### Comparing longitudinal speed of sound, Young's modulus and formation energy across crystals that contain mercury

Here we look at 11 crystals that contain mercury. For each one the table gives longitudinal speed of sound, Young's modulus and formation energy, calculated with MACE-MPA-0 using MACE.

\begin{tabular}{lrrrr}
\hline
crystal & structure & longitudinal speed of sound (km/s) & Young's modulus (GPa) & formation energy (eV/atom) \\
\hline
Zn2HgO3 & C2 & 4.455 & 77.90 & -1.1216 \\
Mg3HgSeS3 & P3m1 & 4.467 & 45.43 & -1.0570 \\
MgZnCdHgSe4 & Pm & 3.489 & 42.95 & -0.6951 \\
Sr2HgBi2 & Ibam & 2.455 & 24.38 & -0.6580 \\
Zn4HgSe2S3 & R3m & 4.129 & 62.33 & -0.6214 \\
Be2CdHgS4 & P3m1 & 4.446 & 63.45 & -0.5711 \\
Mg2Hg3Te5 & Imm2 & 3.009 & 36.52 & -0.4618 \\
Cd2Hg2SeS3 & P3m1 & 3.260 & 36.80 & -0.4039 \\
Cd2Hg2SeS3 & R3m & 3.304 & 39.03 & -0.3894 \\
GaCuHg2Se3S & Cc & 3.310 & 47.11 & -0.3394 \\
RbCd3HgAs3 & Pmm2 & 2.295 & 22.14 & -0.1789 \\
\hline
\end{tabular}

Most crystals with a higher formation energy have a lower longitudinal speed of sound. This is a tendency, not a strict rule. GaCuHg2Se3S and Sr2HgBi2 go against this tendency. GaCuHg2Se3S has the higher formation energy of the two (-0.3394 eV/atom and -0.6580 eV/atom), but its longitudinal speed of sound of 3.310 km/s is higher than that of Sr2HgBi2, which is 2.455 km/s. A further exception comes from Be2CdHgS4 and MgZnCdHgSe4. Here Be2CdHgS4 has a higher formation energy of -0.5711 eV/atom, while MgZnCdHgSe4 has -0.6951 eV/atom. Even so, the longitudinal speed of sound of Be2CdHgS4 is higher: 4.446 km/s against 3.489 km/s. For the formation energy, a mean of -0.8127 eV/atom holds for the 3 crystals that contain zinc, and a mean of -0.5074 eV/atom for the others. Of all the crystals here, RbCd3HgAs3 has the highest formation energy, with -0.1789 eV/atom. The lowest formation energy is found for Zn2HgO3, with -1.1216 eV/atom.